Crystals of space group P3m1, minimum direct gaps from calculation

The table lists the calculated minimum direct gaps of 10 crystals of space group P3m1, obtained with LDA in GPAW. Before these calculations, the structures were relaxed with r2SCAN. Unlike the other quantities, the mean atomic mass is taken from the formula rather than calculated.

| crystal | mean atomic mass (u) | minimum direct gap (eV) |
|---|---|---|
| Zn3Te2Se | 88.39 | 0.4 |
| GaIn2P3 | 65.38 | 0.4 |
| Ca2Mg4Bi3As | 87.92 | 0.4 |
| Si7Ge | 33.65 | 0.8 |
| ZrSi5C6 | 25.31 | 1.0 |
| AlGaAsP | 50.65 | 1.1 |
| MgZn2Te3 | 89.64 | 1.1 |
| HfSi5C6 | 32.58 | 1.2 |
| TiSi5C6 | 21.70 | 1.4 |
| AlBN2 | 16.45 | 5.2 |

Minimum direct gap and mean atomic mass tend to move in opposite directions, a larger minimum direct gap mostly going with a lower mean atomic mass. The tendency does not hold for MgZn2Te3 and GaIn2P3: the minimum direct gap of MgZn2Te3 is larger (1.1 eV against 0.4 eV), while its mean atomic mass is higher (89.64 u against 65.38 u).